Below you'll find density, mean nearest-neighbour distance, formation energy and degree of spin polarisation near the Fermi level for 8 crystals of three elements. These are calculated values. I used SIESTA with PBEsol.

| crystal | density (g/cm³) | mean nearest-neighbour distance (Å) | formation energy (eV/atom) | degree of spin polarisation (%) |
|---|---|---|---|---|
| MnCoPt2 (P3m1) | 15.3 | 2.5490 | 0.0437 | 6.49 |
| MnCoRu2 (P3m1) | 11.0 | 2.4615 | 0.0794 | 7.64 |
| MnFeSn4 (I422) | 8.6 | 2.7373 | -0.0171 | 20.86 |
| V6GaPb (Pm-3) | 8.4 | 2.3723 | 0.0500 | 22.15 |
| Cr3Co2O5 (R-3m) | 6.2 | 2.0675 | -1.1371 | 26.71 |
| MnFeO2 (I4_1/amd) | 6.0 | 2.1354 | -1.2482 | 34.39 |
| VAlN2 (P-4m2) | 4.0 | 1.9145 | -1.2090 | 53.44 |
| NaFeF3 (Cmcm) | 4.0 | 2.1011 | -2.4585 | 100.00 |

Degree of spin polarisation near the Fermi level and density tend to go opposite ways. Where the degree of spin polarisation near the Fermi level is higher, the density is usually lower.